Computed maximum gap near the Fermi level and maximum atomic spin moment across iridium-doped crystals

Listed below are the maximum gap near the Fermi level and maximum atomic spin moment of 12 iridium-doped crystals. The numbers come from calculations with HSE06 as the method and the unnamed code as the code.

| crystal | crystal structure | defect | max. gap near the Fermi level (eV) | max. spin moment of an atom (μB) |
|---|---|---|---|---|
| ZrO2 | P4_2/nmc | Ir-doped, cell of 48 atoms | 2.258 | 0.591 |
| ZnTe | zinc blende | Ir-doped, cell of 32 atoms | 1.112 | 1.566 |
| BaNi2As2O8 | R-3 | Ir-doped, cell of 52 atoms | 2.498 | 1.756 |
| MoO3 | P2_1/c | Ir-doped, cell of 32 atoms | 1.427 | 0.992 |
| HfO2 | P4_2/nmc | Ir-doped, cell of 24 atoms | 2.312 | 0.600 |
| Si2N2O | Cmc2_1 | Ir-doped, cell of 60 atoms | 2.177 | 0.448 |
| SnO2 | P4_2/mnm | Ir-doped, cell of 24 atoms | 1.750 | 0.603 |
| SnS | Pnma | Ir-doped, cell of 32 atoms | 0.926 | 0.498 |
| SiO2 | P3_221 | Ir-doped, cell of 27 atoms | 2.369 | 0.469 |
| Si3N4 | P6_3/m | Ir-doped, cell of 42 atoms | 1.743 | 0.402 |
| TaNO | C2/m | Ir-doped, cell of 36 atoms | 1.674 | 0.767 |
| CdS | zinc blende | Ir-doped, cell of 32 atoms | 1.256 | 1.714 |

The maximum atomic spin moment and the maximum gap near the Fermi level show no clear relation in this table.